A table of band gap, volume per atom and bulk modulus for crystals that contain selenium

Calculated band gap, volume per atom and bulk modulus are given for 11 crystals that contain selenium, using rVV10 as implemented in the unnamed plane-wave code.

```
crystal            band gap (eV)  volume per atom (Å³)  bulk modulus (GPa)
Pt2SeSO2 (Pm)               0.32                 15.34                82.3
Ni2PtSe6 (R-3)              0.00                 19.91                59.9
NiPt2Se6 (R-3)              0.00                 20.84                58.9
ReTeSe (P-3m1)              0.00                 24.19                39.0
HfSeS (Cm)                  0.72                 24.33                37.0
W2Te3Se (P-3m1)             0.47                 25.24                43.2
NbTeSe (P-3m1)              0.00                 25.38                39.0
WSe3 (Cmcm)                 0.00                 25.80                34.5
Cd2AsPSe6 (R3)              0.75                 26.05                30.4
ZrTaSn2Se8 (P2/m)           0.00                 26.51                33.7
Sb2Se2S (R-3m)              0.00                 27.12                39.9
```

The highest bulk modulus in the table belongs to Pt2SeSO2 (82.3 GPa), the lowest to Cd2AsPSe6 (30.4 GPa). Crystals with a higher bulk modulus tend to have a smaller volume per atom. An exception is Sb2Se2S, whose bulk modulus of 39.9 GPa exceeds that of HfSeS (37.0 GPa), yet whose volume per atom (27.12 Å³) is larger than that of HfSeS (24.33 Å³). W2Te3Se and ReTeSe also deviate from this trend. Although W2Te3Se has the higher bulk modulus (43.2 GPa against 39.0 GPa for ReTeSe), its volume per atom is larger, at 25.24 Å³ compared with 24.19 Å³. The 3 crystals that contain platinum have a mean bulk modulus of 67.0 GPa, the others 37.1 GPa.